## Table of density of states near the Fermi level, formation energy and Fermi velocity for crystals that contain copper

The following density of states near the Fermi level, formation energy and Fermi velocity of 14 crystals that contain copper come from calculations I ran in VASP 6.6.1 with r2SCAN. The mean atomic mass is not a calculated result but follows directly from the formula.

```
crystal    structure  mean atomic mass (u)  DOS within 0.2 eV of the Fermi level (states/eV per atom)  formation energy (eV/atom)  mean Fermi velocity (×10⁵ m/s)
AlCuAg          Imm2                    66                                                        0.2                      -0.095                            11.6
Al2CuRh       P4/mmm                    55                                                        0.3                      -0.700                             7.4
Li2InCu        F-43m                    48                                                        0.3                      -0.252                            10.5
CuAgSnBi        P3m1                   125                                                        0.4                       0.093                             9.0
AlCu       NiAs type                    45                                                        0.4                      -0.013                            10.7
CuPt         WC type                   129                                                        0.4                      -0.164                             8.1
In3Cu     Cu3Au type                   102                                                        0.4                       0.179                            12.7
SrGaCu2         R-3m                    71                                                        0.4                      -0.280                             6.6
Hf2Cu         I4/mmm                   140                                                        0.5                      -0.157                             3.9
TiCuO2           R3m                    36                                                        0.5                      -1.928                             3.0
Cu2TeSe        P-6m2                    83                                                        0.6                      -0.026                             6.4
Cu3Mo          P-6m2                    72                                                        0.6                       0.232                             5.3
CuIrW2          Pmm2                   156                                                        0.6                       0.030                             4.2
Zr3Cu     Cu3Au type                    84                                                        1.2                       0.067                             2.8
```

As a rule, a higher Fermi velocity goes with a lower density of states near the Fermi level here, with some exceptions. The tendency does not hold for AlCu and Al2CuRh. Although AlCu has the higher Fermi velocity, 10.7 ×10⁵ m/s compared with 7.4 ×10⁵ m/s, its density of states near the Fermi level of 0.4 states/eV per atom is higher than the 0.3 states/eV per atom of Al2CuRh. I see the same kind of exception when comparing In3Cu with Li2InCu. The Fermi velocity of In3Cu is higher, 12.7 ×10⁵ m/s against 10.5 ×10⁵ m/s, yet the density of states near the Fermi level of In3Cu is higher, 0.4 states/eV per atom against 0.3 states/eV per atom for Li2InCu.